Values for work function and density of states near the Fermi level of 13 films that contain boron come from PBEsol calculations run in GPAW.

```
crystal             crystal structure                     film  work function (eV)  DOS within 0.2 eV of the Fermi level (states/eV per atom)
AlNi3B2(001)                        –   9 Å, Al at the surface                4.09                                                       0.43
Ta2FeNiB4(001)                      –   8 Å, Fe at the surface                4.81                                                       0.48
Co2PtRe3B3(100)                     –   8 Å, Pt at the surface                5.53                                                       0.69
Sc3Zr2B10(11-20)                    –   8 Å, Zr at the surface                3.86                                                       0.46
Cr2MoB3(001)                        –   9 Å, Mo at the surface                4.32                                                       0.76
TaVB4(10-11)                        –   8 Å, Ta at the surface                4.44                                                       0.30
ReB2(10-10)                  P6_3/mmc                    7.5 Å                4.95                                                       0.31
Co2PdRe3B3(100)                     –   8 Å, Pd at the surface                5.29                                                       0.67
Zr2HfB6(10-11)                      –  13 Å, Hf at the surface                4.41                                                       0.21
Zr5Ti2Be3B5(11-20)                  –   8 Å, Ti at the surface                3.63                                                       0.72
MnFeB2(100)                    Pmn2_1                    8.9 Å                4.85                                                       0.57
MoB2(11-20)                      R-3m                    9.0 Å                4.95                                                       0.44
HfB2(11-20)                    P6/mmm                    9.4 Å                4.35                                                       0.47
```

The density of states near the Fermi level ranges from 0.21 states/eV per atom for Zr2HfB6(10-11) to 0.76 states/eV per atom for Cr2MoB3(001). The density of states near the Fermi level says little about the work function here.